# Lattice parameter c and density for a set of crystals with the wurtzite structure that contain silicon

The following table collects the calculated lattice parameter c and density of 6 crystals with the wurtzite structure that contain silicon. The calculations were carried out in VASP at the PBEsol level.

<table>
<tr><th>crystal</th><th>c (Å)</th><th>density (g/cm³)</th></tr>
<tr><td>SiC</td><td>5.050</td><td>3.21</td></tr>
<tr><td>SiGe</td><td>6.441</td><td>3.94</td></tr>
<tr><td>IrSi</td><td>6.108</td><td>9.76</td></tr>
<tr><td>SiSn</td><td>6.964</td><td>4.53</td></tr>
<tr><td>GaSi</td><td>7.142</td><td>3.91</td></tr>
<tr><td>PtSi</td><td>6.921</td><td>9.80</td></tr>
</table>

With respect to the density, the extremes are PtSi at 9.80 g/cm³ and SiC at 3.21 g/cm³. For the crystals in the table, the lattice parameter c does not follow the density in any evident way.